# Calculated longitudinal speeds of sound of crystals of space group I-42m

The following values of longitudinal speeds of sound for 7 crystals of space group I-42m are calculated, not measured. The calculations used PBEsol as implemented in the unnamed code. The mean atomic mass column is derived from the formula, not from the calculations.

| crystal | mean atomic mass (u) | longitudinal speed of sound (km/s) |
|---|---|---|
| ZnGa2SiAs4 | 66.57 | 5.1 |
| Sc2CuAgS4 | 48.70 | 4.8 |
| Zn2AlAgSe4 | 72.69 | 4.3 |
| MgAg2SiSe4 | 73.00 | 3.9 |
| Na4Zn3HgAs4 | 65.70 | 3.5 |
| CdAu2GeTe4 | 136.17 | 3.1 |
| Ga2HgTe4 | 121.49 | 2.9 |

The mean atomic mass and the longitudinal speed of sound tend to move in opposite directions across the table. The tendency does not hold for Zn2AlAgSe4 and Na4Zn3HgAs4. Although Zn2AlAgSe4 has a higher longitudinal speed of sound (4.3 km/s, against 3.5 km/s for Na4Zn3HgAs4), its mean atomic mass of 72.69 u is higher than the 65.70 u of Na4Zn3HgAs4. In terms of longitudinal speed of sound, ZnGa2SiAs4 comes top with 5.1 km/s and Ga2HgTe4 bottom with 2.9 km/s.

Calculations of this kind do not show whether all of these crystals can be made, and some exist only on paper.